For 14 crystals that contain molybdenum, we calculated densities of states near the Fermi level with LDA in SIESTA 5.4.2. The results are in the table. The structures were relaxed beforehand with r2SCAN. The mean atomic mass was not computed. It is taken from each formula.

```
crystal            mean atomic mass (u)  DOS within 0.2 eV of the Fermi level (states/eV per atom)
Ta3Mo3C2N (P3)                    96.53                                                      0.440
MoGe2 (I4/mmm)                    80.40                                                      0.258
Nb2WMoAs4 (Pmm2)                  95.66                                                      0.479
Nb4WMo5 (P4/mmm)                 103.52                                                      0.597
CrMoSi2 (P2_1)                    51.03                                                      0.892
Sr2MnMoO6 (Fm-3m)                 42.21                                                      0.328
WMoN2 (Pmma)                      76.95                                                      0.437
WMo3C4 (Pmm2)                     64.97                                                      0.207
Ta2WMoN4 (Pmm2)                   87.21                                                      0.384
TaWMo2C4 (P3m1)                   75.59                                                      0.348
Ti3MoSi4 (Pm)                     43.99                                                      0.605
Ti3MoN4 (Pmmm)                    36.95                                                      0.514
TiWMoC2 (R3m)                     70.34                                                      0.701
Co3IrMo4 (Pmm2)                   94.10                                                      0.949
```

Sorted by density of states near the Fermi level, the crystals show no clear pattern in mean atomic mass. Compare Nb4WMo5 and Ti3MoSi4. Their density of states near the Fermi level is almost the same, 0.597 states/eV per atom and 0.605 states/eV per atom, but the mean atomic mass differs: 103.52 u against 43.99 u.